## Crystals of two elements: band gap and reflectance at 589 nm

The table below lists the band gap and reflectance at 589 nm of 6 crystals of two elements. I calculated all values with TPSS in VASP.

```
crystal   structure  band gap (eV)  reflectance at 589 nm (%)
Ga2S3            Cc           1.99                      21.73
Ni3Pt    Cu3Au type           0.00                      70.71
In2S3            Cc           1.83                      22.34
AlN        wurtzite           4.15                      13.89
Ta2O5          C2/m           3.28                      12.02
AlAs       wurtzite           1.85                      30.70
```

Crystals with a larger band gap mostly turn out to have a lower reflectance at 589 nm. AlN and Ta2O5 break the pattern. With 4.15 eV, AlN has the larger band gap (against 3.28 eV for Ta2O5), while its reflectance at 589 nm of 13.89 % is higher than the 12.02 % of Ta2O5. Of all the crystals in the table, Ni3Pt has the highest reflectance at 589 nm, 70.71 %. The lowest reflectance at 589 nm, 12.02 %, belongs to Ta2O5.